Values of band gaps for 11 crystals that contain titanium are given below. They were calculated with GPAW at the revPBE level. Relaxation of the structures was done earlier with PBE, not with the method used here. The mean atomic mass is not a calculated result. It follows from the formula.

```
crystal            structure  mean atomic mass (u)  band gap (eV)
TiAlRu2               P4/mmm                  69.2          0.000
Ti2InFe4As              R-3m                  63.6          0.000
Ti2NbVSi4               Pmm2                  44.0          0.000
TiMo                    Cmmm                  71.9          0.000
TiSi                    Pnma                  38.0          0.000
SrTiO3      cubic perovskite                  36.7          1.878
ZrTiO4                Pmn2_1                  33.8          2.204
Zr2HfTiO8               Pmm2                  44.7          2.333
BaTiSnPbO6              Aem2                  60.7          2.824
TiO2                  P3_121                  26.6          3.388
Ti2SiO6                   C2                  24.4          3.614
```

Where the band gap is larger, the mean atomic mass is mostly lower. An exception: BaTiSnPbO6 has a larger band gap than TiSi (2.824 eV against 0.000 eV), yet its mean atomic mass of 60.7 u is higher than the 38.0 u of TiSi. Zr2HfTiO8 and SrTiO3 also break the trend. The band gap is larger for Zr2HfTiO8: 2.333 eV against 1.878 eV. The mean atomic mass of Zr2HfTiO8 is nevertheless higher than that of SrTiO3, at 44.7 u against 36.7 u. Averaged over the 6 crystals that contain oxygen, the band gap is 2.707 eV. Over the remaining crystals it is 0.000 eV.